### Computed band gaps of crystals of space group R-3

Calculations with LDA (VWN) in FLEUR supplied the band gaps shown for the 6 crystals of space group R-3 in this table. The crystal structures used here had been relaxed beforehand with PBE+D3(BJ). Mean atomic masses are listed for reference. They follow from the formulas rather than from the calculations.

| crystal | mean atomic mass (u) | band gap (eV) |
|---|---|---|
| Hf2TiSe6 | 97.63 | 0.000 |
| CdSnS3 | 65.46 | 0.296 |
| HgSnS3 | 83.10 | 0.312 |
| PI3 | 102.92 | 1.855 |
| AsI3 | 113.91 | 1.901 |
| BiI3 | 147.42 | 2.229 |

Of the crystals in the table, BiI3 has the largest band gap, at 2.229 eV, and Hf2TiSe6 has the smallest, at 0.000 eV. Sorting the table by mean atomic mass shows the band gap changing in the same direction in most cases, if not in all. Not every pair follows it, however. For Hf2TiSe6 the mean atomic mass is 97.63 u and for CdSnS3 it is 65.46 u, so Hf2TiSe6 has the higher mean atomic mass, but its band gap of 0.000 eV is smaller than the 0.296 eV found for CdSnS3. Taking only the 3 crystals that contain iodine, the band gap averages 1.995 eV, whereas the others average 0.203 eV.